Each of the 6 point defects in crystals that contain lithium in the table has its substitution energy and distance to the site's neighbours listed, as calculated with PET-OMAD-S in UPET 0.3.1.

| crystal | crystal structure | defect | substitution energy (eV) | mean distance to neighbours (Å) |
|---|---|---|---|---|
| LiSb | P4/mmm | Au-doped, cell of 32 atoms | 1.3 | 3.0815 |
| Li4Ag2PbBi | R3m | Al-doped, cell of 32 atoms | 1.0 | 2.8522 |
| SrLi2 | cubic Laves | La-doped, cell of 48 atoms | 0.8 | 3.7413 |
| LiBr | wurtzite | Na-doped, cell of 36 atoms | 0.2 | 2.7774 |
| Li2ZnCdP2 | R3m | Al-doped, +2% biaxial strain in the (0001) plane, cell of 24 atoms | 0.0 | 2.4676 |
| LiBeCuIr | F-43m | Zn-doped, cell of 32 atoms | -0.2 | 2.4324 |

- In most pairs, the crystal with the higher substitution energy also has the larger distance to the site's neighbours.
- Au-doped LiSb and La-doped SrLi2 go against this. The substitution energy is 1.3 eV for Au-doped LiSb and 0.8 eV for La-doped SrLi2, while the distance to the site's neighbours is 3.0815 Å for Au-doped LiSb and 3.7413 Å for La-doped SrLi2, so Au-doped LiSb has the smaller distance to the site's neighbours despite its higher substitution energy.
- The largest distance to the site's neighbours in the table belongs to La-doped SrLi2, at 3.7413 Å. At the other end is Zn-doped LiBeCuIr, with 2.4324 Å.

The defects are neutral, and their energies refer to atoms exchanged with the pure elements.